Crystals of three elements and their maximum instantaneous d-shell moment and maximum lasting d-shell moment

We consider 10 crystals of three elements. Their maximum instantaneous d-shell moment and maximum lasting d-shell moment were calculated with w2dynamics 1.1.5 on the bands of Quantum ESPRESSO 7.5 at the PBEsol+DMFT level and are listed below. The crystal structures had been relaxed with r2SCAN before these calculations. The DMFT results are for the paramagnetic state at 600 K.

```
crystal,max. instantaneous moment of a d shell (μB),max. lasting moment of a d shell (μB)
NbInPt (half-Heusler),1.756,0.0
LiNbO3 (R3c),1.359,0.0
W3Mo2C5 (P-6m2),1.703,0.0
TaPdSi (P-62m),0.808,0.0
Ti2SiGe (Cmmm),1.612,0.1
NbSi2C3 (P3m1),1.631,0.2
Cr4BC (I422),1.902,0.2
TiV3S8 (Immm),1.871,0.5
VGaO3 (R3c),2.141,2.0
Mg3FeO4 (Pm-3m),3.851,3.8
```

On the whole, the crystals with the larger maximum lasting d-shell moment are also those with the larger maximum instantaneous d-shell moment. Not every pair follows this pattern. For Ti2SiGe the maximum lasting d-shell moment is 0.1 μB and for NbInPt it is 0.0 μB, so Ti2SiGe has the larger maximum lasting d-shell moment, yet the maximum instantaneous d-shell moment of Ti2SiGe, 1.612 μB, is smaller than the 1.756 μB of NbInPt. Of the crystals listed, Mg3FeO4 has the largest maximum instantaneous d-shell moment, 3.851 μB, and TaPdSi the smallest, 0.808 μB.